Table of antimony-doped crystals that contain phosphorus with their gap between filled and empty levels and distance to the site's neighbours

For 10 antimony-doped crystals that contain phosphorus, the table gives the gap between filled and empty levels and distance to the site's neighbours that r2SCAN calculations in VASP 6.6.1 yield.

```
crystal      crystal structure                             defect  gap between filled and empty levels (eV)  mean distance to neighbours (Å)
Sr2ZnBiP                P2_1/m         Sb-doped, cell of 30 atoms                                     0.633                             2.66
P                            –  Sb-doped, sheet, cell of 32 atoms                                     2.011                             2.54
ZnSnP2                   I-42d         Sb-doped, cell of 32 atoms                                     0.000                             2.61
Al2GaIn2P5                 R3m         Sb-doped, cell of 30 atoms                                     1.570                             2.61
MgGeP2                   I-42d         Sb-doped, cell of 32 atoms                                     0.000                             2.59
TiPN3                     Amm2         Sb-doped, cell of 30 atoms                                     0.000                             2.03
BP                    wurtzite         Sb-doped, cell of 72 atoms                                     1.172                             2.16
Ca3Zn2Cu2P4              P-3m1         Sb-doped, cell of 33 atoms                                     0.072                             2.52
In5As4P                    R3m         Sb-doped, cell of 30 atoms                                     0.130                             2.78
In6As5P                   P3m1         Sb-doped, cell of 48 atoms                                     0.110                             2.76
```

Across the table, the gap between filled and empty levels and the distance to the site's neighbours vary without any evident connection.